The table below lists the ionisation energy and minimum direct gap of 11 films that contain gallium, calculated with r2SCAN in the unnamed plane-wave code. The crystal structures used in these calculations had previously been relaxed with PBE.

```
crystal             crystal structure    film  ionisation energy (eV)  minimum direct gap (eV)
GaAlSb2(11-20)                    R3m   6.6 Å                     5.0                      0.5
GaIn4Bi5(100)                   I-4m2   4.8 Å                     4.6                      0.7
Ga2SbAs(11-20)                    R3m  10.6 Å                     4.9                      0.7
AlGa2In2As5(11-20)                R3m   6.3 Å                     5.3                      0.9
GaIn3As4(11-20)                   R3m  10.8 Å                     5.1                      0.9
Ga2InSbAs2(11-20)                P3m1  10.7 Å                     5.0                      1.0
GaInAs2(11-20)                    R3m   6.3 Å                     5.2                      1.0
Ga3InN4(010)                       Cm   5.0 Å                     5.6                      1.1
Ga6Sb3AsP2(10-10)                P31m   6.2 Å                     5.3                      1.2
LiGaTe2(11-20)                    R3m   6.6 Å                     5.7                      1.4
GaIn3N4(010)                       Cm   3.5 Å                     5.6                      1.6
```

Of all entries, LiGaTe2(11-20) has the highest ionisation energy and GaIn4Bi5(100) the lowest ionisation energy, at 5.7 eV and 4.6 eV respectively. The data suggest a general tendency: where the minimum direct gap is larger, the ionisation energy is usually higher too. An exception is Ga2InSbAs2(11-20). Its minimum direct gap (1.0 eV) is larger than that of AlGa2In2As5(11-20) (0.9 eV), yet its ionisation energy, 5.0 eV, is lower than the 5.3 eV of AlGa2In2As5(11-20).